# Fermi velocity and density of states near the Fermi level across crystals of space group R3m that contain carbon

We calculate the Fermi velocity and density of states near the Fermi level of 15 crystals of space group R3m that contain carbon with PBE, using GPAW, and collect the results in the table below. A relaxation with PBEsol provides the crystal structures used here. The mean atomic mass follows from the formula alone and is not a result of the calculations.

| crystal | mean Fermi velocity (×10⁵ m/s) | mean atomic mass (u) | DOS within 0.2 eV of the Fermi level (states/eV per atom) |
|---|---|---|---|
| TiCrCN | 2.57 | 31.47 | 0.70 |
| HfWSnC | 4.83 | 123.26 | 0.50 |
| NbCrSiC | 2.68 | 46.25 | 0.87 |
| TaSiC2 | 3.69 | 58.26 | 0.39 |
| HfWSiC | 3.90 | 100.61 | 0.39 |
| TiNbCN | 6.36 | 41.70 | 0.34 |
| TiNbSiC | 4.26 | 45.22 | 0.58 |
| TaNbCN | 7.86 | 74.97 | 0.30 |
| BaGeCO | 1.50 | 59.49 | 1.26 |
| HfTiCN | 6.66 | 63.09 | 0.30 |
| NbSiC2 | 3.38 | 36.25 | 0.46 |
| ZrCrCN | 3.18 | 42.31 | 0.53 |
| TiVCN | 4.32 | 31.21 | 0.42 |
| HfTiC | 3.24 | 79.46 | 0.58 |
| HfNbSiC | 3.78 | 77.87 | 0.64 |

Of all crystals listed, TaNbCN shows the highest Fermi velocity, at 7.86 ×10⁵ m/s, while BaGeCO shows the lowest, at 1.50 ×10⁵ m/s. In most cases, the crystal with the higher Fermi velocity has the lower density of states near the Fermi level. HfWSnC departs from this trend: its Fermi velocity is higher than that of TaSiC2 (4.83 ×10⁵ m/s against 3.69 ×10⁵ m/s), yet its density of states near the Fermi level is higher (0.50 states/eV per atom against 0.39 states/eV per atom). Crystals that contain nitrogen, 6 in number, reach a mean Fermi velocity of 5.16 ×10⁵ m/s, while the others reach 3.47 ×10⁵ m/s.

These calculations leave open whether all the crystals can be made, since some of them are known only from theory.